Substitution energy and density of states near the Fermi level for a set of lead-doped crystals

Below are the substitution energy and density of states near the Fermi level of 18 lead-doped crystals. All values come from r2SCAN calculations run in GPAW.

| crystal | crystal structure | defect | substitution energy (eV) | DOS within 0.4 eV of the Fermi level (states/eV per atom) |
|---|---|---|---|---|
| PdSe2 | Pa-3 | Pb-doped, cell of 24 atoms | 0.454 | 0.536 |
| TaBiSN2 | P-6m2 | Pb-doped, cell of 30 atoms | -0.073 | 0.169 |
| NbAlWC | P6_3mc | Pb-doped, cell of 32 atoms | 1.996 | 0.471 |
| TiMoC2 | R-3m | Pb-doped, cell of 28 atoms | 6.780 | 0.321 |
| TaB2 | P6/mmm | Pb-doped, cell of 24 atoms | 8.470 | 0.355 |
| Al5Co2 | P6_3/mmc | Pb-doped, cell of 28 atoms | 3.620 | 0.289 |
| Ti3Co3SiGe2 | P-6 | Pb-doped, cell of 27 atoms | 2.168 | 0.649 |
| InSnO4 | I-4m2 | Pb-doped, cell of 30 atoms | 2.709 | 1.041 |
| Ta2NbN3 | P-6 | Pb-doped, cell of 36 atoms | 8.096 | 0.172 |
| CaPd2Ge2 | I4/mmm | Pb-doped, cell of 25 atoms | 0.737 | 0.433 |
| CaAl2 | cubic Laves | Pb-doped, cell of 24 atoms | 0.190 | 0.443 |
| CaCuP | P6_3/mmc | Pb-doped, cell of 24 atoms | 2.783 | 0.260 |
| TaNbMo2P4 | Amm2 | Pb-doped, cell of 24 atoms | 5.015 | 0.427 |
| LiHg | CsCl type | Pb-doped, cell of 32 atoms | 0.061 | 0.295 |
| LuAl3 | P6_3/mmc | Pb-doped, cell of 24 atoms | 1.094 | 0.306 |
| Li2CuP | P6_3/mmc | Pb-doped, cell of 32 atoms | 3.127 | 0.106 |
| Ta2Al5Ag | P4/mmm | Pb-doped, cell of 32 atoms | -0.460 | 0.371 |
| Al5Mo | P6_322 | Pb-doped, cell of 36 atoms | 2.365 | 0.198 |

Across these crystals, substitution energy does not follow density of states near the Fermi level in any obvious way. At 1.041 states/eV per atom, the density of states near the Fermi level of Pb-doped InSnO4 is the highest in the set, while Pb-doped Li2CuP comes lowest with 0.106 states/eV per atom.

The defects are neutral, and their energies are for atoms exchanged with the pure elements.